## Crystals that contain phosphorus, formation energy and c-axis lattice thermal conductivity at 300 K from calculation

We report calculated formation energy and c-axis lattice thermal conductivity at 300 K for 10 crystals that contain phosphorus. Calculations used PET-OMAD-S in UPET.

\begin{tabular}{lrr}
\hline
crystal & formation energy (eV/atom) & c-axis lattice thermal conductivity at 300 K (W/(m K)) \\
\hline
B8PN7 (P3m1) & -0.95 & 198.7 \\
AlGa3P4 (P3m1) & -0.44 & 38.2 \\
AlGa4P5 (I-4m2) & -0.43 & 30.4 \\
Al3InAs2P2 (P-4m2) & -0.42 & 8.8 \\
AlGaAsP (R3m) & -0.41 & 36.0 \\
Ga3AsP2 (P3m1) & -0.37 & 28.9 \\
AlInAsP (R3m) & -0.33 & 25.2 \\
AlIn2P3 (P3m1) & -0.30 & 21.4 \\
AlIn4P5 (R3m) & -0.26 & 21.4 \\
AlIn2SbP2 (I-4m2) & -0.22 & 5.7 \\
\hline
\end{tabular}

The c-axis lattice thermal conductivity at 300 K ranges from 5.7 W/(m K) for AlIn2SbP2 to 198.7 W/(m K) for B8PN7. Crystals with a higher formation energy tend to have a lower c-axis lattice thermal conductivity at 300 K.

Compared with Al3InAs2P2, AlInAsP has a higher formation energy (-0.33 eV/atom against -0.42 eV/atom), while its c-axis lattice thermal conductivity at 300 K is higher (25.2 W/(m K) against 8.8 W/(m K)). Crystals that contain indium (5 in total) show a mean c-axis lattice thermal conductivity at 300 K of 16.5 W/(m K), compared with 66.4 W/(m K) for the others.